Calculations with PBEsol+D3(BJ), run in GPAW, provide the volume per atom and density of the 8 crystals that contain zinc in the table below. Unlike the other columns, the mean atomic mass comes from the formula alone, not from the calculations.

```
crystal               volume per atom (Å³)  density (g/cm³)  mean atomic mass (u)
LaZn5 (P6/mmm)                        16.6             7.75                 77.63
ZnSe (wurtzite)                       21.7             5.53                 72.18
LiZnP (half-Heusler)                  14.7             3.90                 34.43
MgZnO2 (P4/mmm)                        9.3             5.41                 30.42
Li2ZnGeO4 (C2/m)                       8.7             5.13                 26.99
ZnS (zinc blende)                     18.7             4.32                 48.72
Cu2ZnSnSe4 (I-42m)                    22.0             5.92                 78.38
ZnSe (rock salt)                      17.6             6.81                 72.18
```

The lowest density belongs to LiZnP (3.90 g/cm³), the highest density to LaZn5 (7.75 g/cm³). Crystals with a higher mean atomic mass mostly have a higher density as well. Compare LiZnP with Li2ZnGeO4: the mean atomic mass is 34.43 u for LiZnP and 26.99 u for Li2ZnGeO4, while the density is 3.90 g/cm³ and 5.13 g/cm³. So the crystal with the higher mean atomic mass here has the lower density. LiZnP has heavier atoms than Li2ZnGeO4, yet it has the lower density. The reason lies in the volume per atom, which is 14.7 Å³ for LiZnP and 8.7 Å³ for Li2ZnGeO4. The comparison of ZnS with MgZnO2 shows the same kind of departure. With 48.72 u against 30.42 u, ZnS has the higher mean atomic mass, but its density of 4.32 g/cm³ is lower than that of MgZnO2, which is 5.41 g/cm³. Why is ZnS less dense than MgZnO2 even though its atoms are heavier? Its atoms take up more room, 18.7 Å³ per atom against 9.3 Å³, and this explains the result. Compare LaZn5 and Cu2ZnSnSe4: the mean atomic mass is 77.63 u and 78.38 u, nearly equal, while the density is 7.75 g/cm³ and 5.92 g/cm³.